For this part of the report, 13 films that contain indium were calculated with PBE in SIESTA 5.4.2, and their band gap and surface energy are given in the table.

```
crystal	crystal structure	film	band gap (eV)	surface energy (J/m²)
InN(001)	rock salt	9.3 Å	0.00	0.793
AlIn2P3(10-10)	P-3m1	13.2 Å	0.00	0.551
ZrTiInN(11-20)	P-6m2	4.8 Å	0.00	1.671
In8CuAu(010)	C222	11.9 Å	0.00	0.430
InPbTe2(11-20)	R-3m	6.8 Å	0.00	0.301
In3Sn2(110)	C2/m	9.2 Å	0.00	0.320
In2CS(11-20)	R3m	7.7 Å	0.61	0.764
GaInSe3(11-20)	R3c	6.8 Å	0.72	0.172
In3SbP2(11-20)	P3m1	8.7 Å	0.98	0.416
Al2GaIn2Sb5(11-20)	R3m	4.5 Å	1.27	0.372
AlIn2Sb2As(11-20)	P3m1	4.5 Å	1.43	0.316
Al2In3P5(11-20)	R3m	8.2 Å	1.46	0.647
Ga3In2As5(100)	Imm2	4.2 Å	1.64	0.423
```

The surface energy and the band gap did not appear to be related in any clear way. The surface energy ranged from 0.172 J/m² for GaInSe3(11-20) to 1.671 J/m² for ZrTiInN(11-20).